## Maximum shift of a host atom and defect formation energy of germanium interstitials

Data: maximum shift of a host atom and defect formation energy of 16 germanium interstitials, each value calculated in UPET with PET-OMat-S.

| crystal | crystal structure | defect | max. shift of a host atom (Å) | defect formation energy (eV) |
|---|---|---|---|---|
| Si2GeC | Pmm2 | Ge interstitial, cell of 33 atoms | 2.996 | 1.35 |
| Si6Ge7Sn | R3m | Ge interstitial, cell of 43 atoms | 1.708 | 2.47 |
| Si4GeC3 | P-43m | Ge interstitial, cell of 33 atoms | 1.702 | 3.40 |
| Si2Ge | Pm | Ge interstitial, cell of 25 atoms | 1.346 | 3.46 |
| LaAl2Ge2 | P-3m1 | Ge interstitial, −1.5% biaxial strain in the (0001) plane, cell of 46 atoms | 0.179 | 1.88 |
| GeC | wurtzite | Ge interstitial, cell of 49 atoms | 0.178 | 8.99 |
| SiGe | R3m | Ge interstitial, cell of 33 atoms | 0.172 | 3.38 |
| Si3Ge | Amm2 | Ge interstitial, +0.75% biaxial strain in the (11-20) plane, cell of 33 atoms | 0.165 | 3.27 |
| Si5Ge | Imm2 | Ge interstitial, cell of 31 atoms | 0.161 | 3.69 |
| Si14GeSn | P-42m | Ge interstitial, cell of 33 atoms | 0.142 | 3.29 |
| Ge5Sn | P3m1 | Ge interstitial, cell of 25 atoms | 0.112 | 2.40 |
| Si2GeSn | Pmm2 | Ge interstitial, cell of 33 atoms | 0.107 | 2.51 |
| GeSn7 | P-43m | Ge interstitial, cell of 33 atoms | 0.105 | 1.42 |
| Ge | P6_3/mmc | Ge interstitial, cell of 49 atoms | 0.095 | 2.43 |
| Si3Ge3N8 | P-6 | Ge interstitial, cell of 29 atoms | 0.086 | 4.88 |
| Ge3N4 | P6_3/m | Ge interstitial, cell of 43 atoms | 0.060 | 4.06 |

Between the defect formation energy and the maximum shift of a host atom there is no clear relation in this data. Of the crystals in the table, 3 contain carbon. Their mean defect formation energy is 4.58 eV, against 3.01 eV for the remaining ones. The defect formation energy is almost equal for the Ge interstitial in Si6Ge7Sn and the Ge interstitial in Si2GeSn, at 2.47 eV and 2.51 eV. Their maximum shift of a host atom differs clearly: 1.708 Å against 0.107 Å. Convention: neutral defects, with energies for atoms exchanged with the pure elements.